# Calculated formation energy and density for crystals that contain phosphorus

Below are formation energy and density of 7 crystals that contain phosphorus. All values were calculated in GPAW with PBEsol.

| crystal | structure | formation energy (eV/atom) | density (g/cm³) |
|---|---|---|---|
| Ca2LaPC | P4mm | -0.430 | 3.538 |
| YOs4P12 | Im-3 | -0.658 | 7.801 |
| RbZr2PCl6 | P4/mmm | -1.079 | 3.433 |
| Al2In2As3P | Fmm2 | -0.326 | 4.542 |
| In4SbAsP2 | P-4m2 | -0.151 | 5.308 |
| SrPCl | I4mm | -0.889 | 3.014 |
| LiFeP | P4/nmm | -0.694 | 3.962 |

Crystals with a higher density mostly have a higher formation energy. YOs4P12 is an exception: its density is higher than that of Al2In2As3P (7.801 g/cm³ against 4.542 g/cm³), yet its formation energy is lower (-0.658 eV/atom against -0.326 eV/atom). At 7.801 g/cm³, the density of YOs4P12 is the highest density in the table. At 3.014 g/cm³, that of SrPCl is the lowest density. Whether all of these crystals can be made does not follow from the calculations. Some are known only on paper.